The table below lists the volume per atom and density of 17 crystals that contain platinum, as calculated with MEAM in LAMMPS. The mean atomic mass is not a result of the calculations but follows directly from the chemical formula.

| crystal | structure | volume per atom (Å³) | density (g/cm³) | mean atomic mass (u) |
|---|---|---|---|---|
| TiPt | CsCl type | 16.08 | 12.5 | 121.5 |
| Ni2Pt | Cmcm | 12.31 | 14.1 | 104.2 |
| FePt | Imm2 | 13.42 | 15.5 | 125.5 |
| CuPt | P4mm | 13.51 | 15.9 | 129.3 |
| Pt2Mo | Immm | 14.88 | 18.1 | 162.0 |
| VPt | Pmma | 14.04 | 14.5 | 123.0 |
| Ni5Pt | Pmmm | 11.63 | 11.6 | 81.4 |
| Ni2Pt | P2_1/m | 12.46 | 13.9 | 104.2 |
| NiPt | R-3m | 13.19 | 16.0 | 126.9 |
| FePt | R-3m | 13.58 | 15.3 | 125.5 |
| Ni3Pt | C2/m | 11.97 | 12.9 | 92.8 |
| NiPt | P2 | 13.10 | 16.1 | 126.9 |
| VPt3 | I4/mmm | 14.49 | 18.2 | 159.0 |
| AlPt | CsCl type | 14.03 | 13.1 | 111.0 |
| Cu2Pt | P-3m1 | 13.25 | 13.5 | 107.4 |
| VPt3 | Cu3Au type | 14.43 | 18.3 | 159.0 |
| Cu6Pt | R-3m | 12.51 | 10.9 | 82.3 |

Of the crystals listed, TiPt has the largest volume per atom (16.08 Å³), while Ni5Pt has the smallest volume per atom (11.63 Å³). As a rule, though not without exceptions, the volume per atom is larger for those crystals whose mean atomic mass is higher. Exceptions do occur. For CuPt, a mean atomic mass of 129.3 u is found together with a volume per atom of 13.51 Å³, and for TiPt, a mean atomic mass of 121.5 u together with a volume per atom of 16.08 Å³. Thus CuPt has the higher mean atomic mass, but its volume per atom is smaller. The 6 crystals that contain nickel have a mean volume per atom of 12.44 Å³, whereas the mean for the others is 14.02 Å³.